Below are 9 films with (110) faces with their ionisation energy and electron affinity. The values come from PW91 calculations in Quantum ESPRESSO. All structures were first relaxed using PBE.

```
crystal           crystal structure                     film  ionisation energy (eV)  electron affinity (eV)
Cs2PtBr6(110)                     –   8 Å, Br at the surface                    6.41                     4.7
Cs2PtI2Br4(110)                   –    8 Å, I at the surface                    5.78                     4.8
MgSiN2(110)                   I-42d                    4.9 Å                    5.05                     3.1
PbS(110)                  rock salt                    4.3 Å                    4.86                     3.1
SiGe(110)               zinc blende         11.9 Å, H-capped                    4.57                     3.5
GeSn(110)               zinc blende         11.0 Å, H-capped                    4.53                     4.3
LiZnP(110)                        –  14 Å, Li at the surface                    4.16                     3.0
Li5Zn7In2P7(110)                  –  14 Å, In at the surface                    3.92                     3.1
NbN(110)                     I4_1md                    6.2 Å                    2.98                     2.8
```

Cs2PtBr6(110) has the highest ionisation energy in the table (6.41 eV) and NbN(110) the lowest (2.98 eV). On the whole, the electron affinity is larger where the ionisation energy is higher. The tendency does not hold for MgSiN2(110) and GeSn(110). Although MgSiN2(110) has the higher ionisation energy of the two (5.05 eV, 4.53 eV), its electron affinity of 3.1 eV is smaller than the 4.3 eV of GeSn(110).